Calculations with r2SCAN+D3(BJ)-ATM, carried out in the unnamed plane-wave code, give the elastic constant C33, mean nearest-neighbour distance, density and maximum zone-centre phonon frequency without LO shift of the 8 crystals of two elements listed below.

```
crystal          C33 (GPa)  mean nearest-neighbour distance (Å)  density (g/cm³)  max. phonon at Γ, no LO shift (cm⁻¹)
CdCl2 (R-3m)            21                               2.6410            4.054                                 230.1
MgCl2 (R-3m)            23                               2.4991            2.366                                 350.9
ZnCl2 (R-3m)            24                               2.4564            3.550                                 261.6
SnO (P4/nmm)            35                               2.2180            6.441                                 477.3
AlAs (wurtzite)        164                               2.4476            3.737                                 368.6
AlP (wurtzite)         189                               2.3624            2.363                                 443.6
GeO2 (rutile)          591                               1.8752            6.255                                 861.3
SiO2 (rutile)          773                               1.7582            4.291                                 963.6
```

On the whole, a larger mean nearest-neighbour distance goes with a lower elastic constant C33 in this table. An exception to the tendency is found in AlAs and SnO, where the mean nearest-neighbour distance is larger for AlAs (2.4476 Å versus 2.2180 Å) while the elastic constant C33 of AlAs is higher (164 GPa versus 35 GPa). Averaged over the 3 crystals that contain oxygen, the elastic constant C33 is 466 GPa. For the remaining crystals the mean is 84 GPa.